Values: density and lattice parameter a of 13 crystals of space group P-62m that contain platinum, obtained from r2SCAN calculations run in VASP 6.6.1.

| crystal | density (g/cm³) | a (Å) |
|---|---|---|
| LaInPt | 10.35 | 7.73 |
| GaPt2 | 17.06 | 7.34 |
| ThPtPb | 14.26 | 7.66 |
| YAlPt | 8.76 | 7.04 |
| YGaPt | 10.02 | 7.34 |
| LuInPt | 12.88 | 7.57 |
| Pd3Pt3Si2Ge | 12.85 | 6.45 |
| Pt2Si | 15.86 | 6.48 |
| Ti3Pt3Si2Ge | 10.42 | 6.43 |
| YMgPt | 8.05 | 7.33 |
| LuPtSn | 12.97 | 7.41 |
| YInPt | 10.17 | 7.64 |
| LaGaPt | 10.31 | 7.34 |

The lattice parameter a ranges from 6.43 Å for Ti3Pt3Si2Ge to 7.73 Å for LaInPt. In this table, lattice parameter a and density show no clear relation. Similar in lattice parameter a, at 6.48 Å and 6.43 Å, Pt2Si and Ti3Pt3Si2Ge differ clearly in density, at 15.86 g/cm³ and 10.42 g/cm³.